Calculated substitution energy, change in volume per atom, maximum gap near the Fermi level and distance to the site's neighbours of boron-doped crystals

The following table contains substitution energy, change in volume per atom, maximum gap near the Fermi level and distance to the site's neighbours for 17 boron-doped crystals. The values were calculated with VASP at the PBE level.

```json
[
  {"crystal": "Si7Ge", "crystal structure": "P-4m2", "defect": "B-doped, −3% biaxial strain in the (001) plane, cell of 32 atoms", "substitution energy (eV)": 0.425, "change in volume (%)": -1.3, "max. gap near the Fermi level (eV)": 0.261, "mean distance to neighbours (Å)": 2.071},
  {"crystal": "Si3SnC4", "crystal structure": "P3m1", "defect": "B-doped, cell of 32 atoms", "substitution energy (eV)": 0.875, "change in volume (%)": 0.7, "max. gap near the Fermi level (eV)": 0.383, "mean distance to neighbours (Å)": 2.065},
  {"crystal": "TiSi4C5", "crystal structure": "R3m", "defect": "B-doped, cell of 40 atoms", "substitution energy (eV)": 1.921, "change in volume (%)": 1.1, "max. gap near the Fermi level (eV)": 0.483, "mean distance to neighbours (Å)": 1.987},
  {"crystal": "BaHgGeSe4", "crystal structure": "Ama2", "defect": "B-doped, cell of 28 atoms", "substitution energy (eV)": 1.496, "change in volume (%)": -2.0, "max. gap near the Fermi level (eV)": 1.059, "mean distance to neighbours (Å)": 2.076},
  {"crystal": "Zn6SeS5", "crystal structure": "P3m1", "defect": "B-doped, cell of 36 atoms", "substitution energy (eV)": 3.378, "change in volume (%)": -1.7, "max. gap near the Fermi level (eV)": 1.172, "mean distance to neighbours (Å)": 1.987},
  {"crystal": "Si5GeC6", "crystal structure": "P3m1", "defect": "B-doped, cell of 48 atoms", "substitution energy (eV)": 1.592, "change in volume (%)": 0.8, "max. gap near the Fermi level (eV)": 1.301, "mean distance to neighbours (Å)": 1.971},
  {"crystal": "Zr3Si3N8", "crystal structure": "R3", "defect": "B-doped, cell of 28 atoms", "substitution energy (eV)": 1.564, "change in volume (%)": -1.2, "max. gap near the Fermi level (eV)": 1.893, "mean distance to neighbours (Å)": 1.728},
  {"crystal": "Ge3N4", "crystal structure": "P6_3/m", "defect": "B-doped, cell of 28 atoms", "substitution energy (eV)": 0.515, "change in volume (%)": -3.8, "max. gap near the Fermi level (eV)": 1.990, "mean distance to neighbours (Å)": 1.623},
  {"crystal": "Si5SnC6", "crystal structure": "R3", "defect": "B-doped, cell of 24 atoms", "substitution energy (eV)": 1.461, "change in volume (%)": 1.9, "max. gap near the Fermi level (eV)": 2.106, "mean distance to neighbours (Å)": 2.027},
  {"crystal": "Si2GeN4", "crystal structure": "I-42d", "defect": "B-doped, cell of 28 atoms", "substitution energy (eV)": 0.284, "change in volume (%)": -3.9, "max. gap near the Fermi level (eV)": 2.987, "mean distance to neighbours (Å)": 1.623},
  {"crystal": "CaCN2", "crystal structure": "R-3m", "defect": "B-doped, cell of 32 atoms", "substitution energy (eV)": 1.140, "change in volume (%)": 0.3, "max. gap near the Fermi level (eV)": 3.430, "mean distance to neighbours (Å)": 1.338},
  {"crystal": "ZrHfSi2O8", "crystal structure": "I-4", "defect": "B-doped, cell of 24 atoms", "substitution energy (eV)": 4.050, "change in volume (%)": -2.3, "max. gap near the Fermi level (eV)": 3.893, "mean distance to neighbours (Å)": 1.524},
  {"crystal": "Si3GeO8", "crystal structure": "P-4", "defect": "B-doped, cell of 24 atoms", "substitution energy (eV)": 4.017, "change in volume (%)": -5.3, "max. gap near the Fermi level (eV)": 4.269, "mean distance to neighbours (Å)": 1.471},
  {"crystal": "HfSiO4", "crystal structure": "F-43m", "defect": "B-doped, cell of 24 atoms", "substitution energy (eV)": 4.144, "change in volume (%)": -3.6, "max. gap near the Fermi level (eV)": 4.445, "mean distance to neighbours (Å)": 1.469},
  {"crystal": "NaYC2O6", "crystal structure": "C2", "defect": "B-doped, cell of 30 atoms", "substitution energy (eV)": -0.610, "change in volume (%)": 1.3, "max. gap near the Fermi level (eV)": 4.459, "mean distance to neighbours (Å)": 1.372},
  {"crystal": "Si2N2O", "crystal structure": "Cmc2_1", "defect": "B-doped, cell of 30 atoms", "substitution energy (eV)": 2.989, "change in volume (%)": -2.5, "max. gap near the Fermi level (eV)": 4.807, "mean distance to neighbours (Å)": 1.563},
  {"crystal": "Li2Si2O5", "crystal structure": "Ccc2", "defect": "B-doped, cell of 36 atoms", "substitution energy (eV)": 3.635, "change in volume (%)": -2.5, "max. gap near the Fermi level (eV)": 4.896, "mean distance to neighbours (Å)": 1.482}
]
```

- Of all entries, the maximum gap near the Fermi level is largest for B-doped Li2Si2O5 (4.896 eV) and smallest for B-doped Si7Ge (0.261 eV).
- Where the maximum gap near the Fermi level is larger, the distance to the site's neighbours is, as a rule, smaller.
- An exception is formed by B-doped Si2N2O and B-doped CaCN2: the maximum gap near the Fermi level of B-doped Si2N2O (4.807 eV) is larger than that of B-doped CaCN2 (3.430 eV), yet its distance to the site's neighbours (1.563 Å) is larger than that of B-doped CaCN2 (1.338 Å).
- The tendency is likewise not followed by B-doped Si5SnC6 and B-doped Si5GeC6. The larger maximum gap near the Fermi level is found for B-doped Si5SnC6 (2.106 eV, compared with 1.301 eV for B-doped Si5GeC6), while the distance to the site's neighbours of B-doped Si5SnC6, 2.027 Å, is larger than that of B-doped Si5GeC6, 1.971 Å.
- A mean maximum gap near the Fermi level of 4.462 eV is found for the 6 crystals that contain oxygen, compared with 1.551 eV for the remainder.

Defect energies are given for neutral defects, with atoms exchanged with the pure elements.